## Table of maximum zone-centre phonon frequency without LO shift and mean nearest-neighbour distance for crystals that contain palladium

Each row gives one of 8 crystals that contain palladium, with the maximum zone-centre phonon frequency without LO shift and mean nearest-neighbour distance calculated with MACE-MPA-0 in MACE.

```
crystal                max. phonon at Γ, no LO shift (cm⁻¹)  mean nearest-neighbour distance (Å)
ThPdSn (half-Heusler)                                 129.4                                2.950
PdMoGe (P4/nmm)                                       173.3                                2.524
FePd3 (Fm-3m)                                         183.4                                2.692
MgPd3 (Cu3Au type)                                    229.3                                2.821
Fe9NiPd2 (P4/mmm)                                     252.2                                2.523
Mn3Ni4Pd (Cmmm)                                       261.2                                2.562
MgPdO2 (R-3m)                                         420.4                                2.168
Pd2PbO3 (Cmmm)                                        598.6                                2.141
```

In most cases, a crystal with a higher maximum zone-centre phonon frequency without LO shift has a smaller mean nearest-neighbour distance. MgPd3 has a higher maximum zone-centre phonon frequency without LO shift than PdMoGe (229.3 cm⁻¹ against 173.3 cm⁻¹). Its mean nearest-neighbour distance, at 2.821 Å, is nevertheless larger than the 2.524 Å of PdMoGe. The highest maximum zone-centre phonon frequency without LO shift is found for Pd2PbO3 and the lowest for ThPdSn, with 598.6 cm⁻¹ and 129.4 cm⁻¹.